Minimum direct gaps of crystals that contain germanium

Calculated minimum direct gaps are tabulated for 8 crystals that contain germanium. Calculations were done with r2SCAN in VASP 6.6.1. The geometries used here come from an earlier relaxation with rev-vdW-DF2. The mean atomic mass is not a calculated result. It follows from the formula.

| crystal | mean atomic mass (u) | minimum direct gap (eV) |
|---|---|---|
| ScGe2SbS5 (P3m1) | 52.5 | 0.92 |
| GeSb2Te3S (R3m) | 104.4 | 0.41 |
| TiGeO3 (R-3) | 33.7 | 1.76 |
| GeBi3SbS7 (P3m1) | 87.1 | 0.76 |
| Mg3GeO4 (Cm) | 26.2 | 2.96 |
| Sc2Ge2O5 (P-3m1) | 35.0 | 1.16 |
| AlGe2SbSe5 (P3m1) | 76.5 | 0.67 |
| GeSnSeS (P2_1/m) | 75.6 | 1.11 |

A tendency is seen: as the mean atomic mass rises, the minimum direct gap mostly falls. Against this trend, the minimum direct gap of GeBi3SbS7 (0.76 eV) is larger than that of AlGe2SbSe5 (0.67 eV), even though the mean atomic mass of GeBi3SbS7 (87.1 u) is higher than that of AlGe2SbSe5 (76.5 u). The largest minimum direct gap is found for Mg3GeO4 (2.96 eV), the smallest for GeSb2Te3S (0.41 eV).